In this exercise we work with 9 point defects in crystals that contain indium, whose defect formation energy and outward shift of the neighbours were computed at the SevenNet-l3i5+D3(BJ) level in SevenNet.

| crystal | crystal structure | defect | defect formation energy (eV) | mean outward shift of neighbours (Å) |
|---|---|---|---|---|
| Ga2In4As3P3 | Cm | In-on-P antisite (site 2 of 3), cell of 24 atoms | 1.534 | 0.15 |
| InSe | R3m | Se vacancy (site 1 of 2), cell of 27 atoms | 2.005 | -0.21 |
| ScZnInO4 | R3m | Zn vacancy, cell of 27 atoms | 5.442 | 0.19 |
| Ga4In2SbAs5 | P3m1 | In vacancy (next to 4 As), cell of 35 atoms | 1.481 | -0.45 |
| AlInCu2O4 | P-3m1 | In vacancy, cell of 31 atoms | 5.265 | 0.04 |
| ScInN2 | P4/mmm | N vacancy (next to 4 In and 2 Sc), cell of 31 atoms | 1.603 | -0.02 |
| Ga3InSe4 | P3m1 | Se vacancy (site 4 of 4), cell of 31 atoms | 1.530 | -0.27 |
| YSc3In2N6 | Pmm2 | Sc vacancy (site 3 of 3), cell of 23 atoms | 7.526 | 0.19 |
| YSc3InN5 | Imm2 | Sc vacancy (site 3 of 3), cell of 29 atoms | 7.473 | 0.21 |

As a rule, though not without exceptions, a larger outward shift of the neighbours goes together with a higher defect formation energy in this table. Compare the In-on-P antisite in Ga2In4As3P3 with the Se vacancy in InSe. With 0.15 Å against -0.21 Å, the In-on-P antisite in Ga2In4As3P3 has the larger outward shift of the neighbours, and still its defect formation energy is lower: 1.534 eV against 2.005 eV. Defect energies are given for neutral defects, with atoms exchanged with the pure elements.